## Results for point defects in crystals that contain silicon: density of states near the Fermi level and substitution energy

The density of states near the Fermi level and substitution energy of 18 point defects in crystals that contain silicon were computed with GPAW, using PBE, and are shown in the following table.

\begin{tabular}{lrrrr}
\hline
crystal & crystal structure & defect & DOS within 0.4 eV of the Fermi level (states/eV per atom) & substitution energy (eV) \\
\hline
Ba5Si3 & P4/ncc & La-doped, cell of 32 atoms & 0.635 & -0.1 \\
TiSi & Cmmm & Sc-doped, cell of 32 atoms & 0.629 & 0.2 \\
HfTi3Si4 & Pm & W-doped, cell of 32 atoms & 0.425 & 1.6 \\
PdRuSi4 & R-3m & Ga-doped, cell of 24 atoms & 0.394 & 0.1 \\
ZrHfTi2Si8 & Cm & Sb-doped, cell of 24 atoms & 0.349 & 1.7 \\
TiSi2 & Cmcm & W-doped, cell of 30 atoms & 0.349 & 1.9 \\
NbSiAs & P4/nmm & Cu-doped, cell of 24 atoms & 0.338 & 1.0 \\
HfSi2 & Fddd & V-doped, cell of 36 atoms & 0.316 & 0.6 \\
NiSi2 & fluorite & As-doped, cell of 24 atoms & 0.291 & 0.8 \\
TaW2Si6 & C2/m & Mn-doped, cell of 27 atoms & 0.254 & 0.4 \\
SiGe2Sn & Pm & Co-doped, cell of 24 atoms & 0.251 & 1.1 \\
CoNi3Si8 & Pm-3m & Ge-doped, cell of 24 atoms & 0.221 & 0.6 \\
WSiGe & Pmmn & Re-doped, cell of 24 atoms & 0.215 & 0.1 \\
WMoSi3Ge & P4mm & Ga-doped, cell of 24 atoms & 0.197 & -0.1 \\
Si5Ge3C2 & R3m & Sb-doped, cell of 30 atoms & 0.183 & 1.3 \\
W3MoSi8 & Pmmm & Al-doped, cell of 24 atoms & 0.180 & 0.1 \\
WSi2 & I4/mmm & Mo-doped, cell of 27 atoms & 0.139 & -0.5 \\
Si2GeSnC2 & I-4m2 & Sb-doped, cell of 30 atoms & 0.129 & 1.1 \\
\hline
\end{tabular}

Of the crystals in the table, La-doped Ba5Si3 has the highest density of states near the Fermi level (0.635 states/eV per atom) and Sb-doped Si2GeSnC2 the lowest (0.129 states/eV per atom). In this table, the substitution energy and the density of states near the Fermi level show no clear relation. The 4 crystals that contain titanium have a mean density of states near the Fermi level of 0.438 states/eV per atom. For the others, the mean is 0.267 states/eV per atom.

We treat the defects as neutral, and the energies given are for exchange of atoms with the pure elements.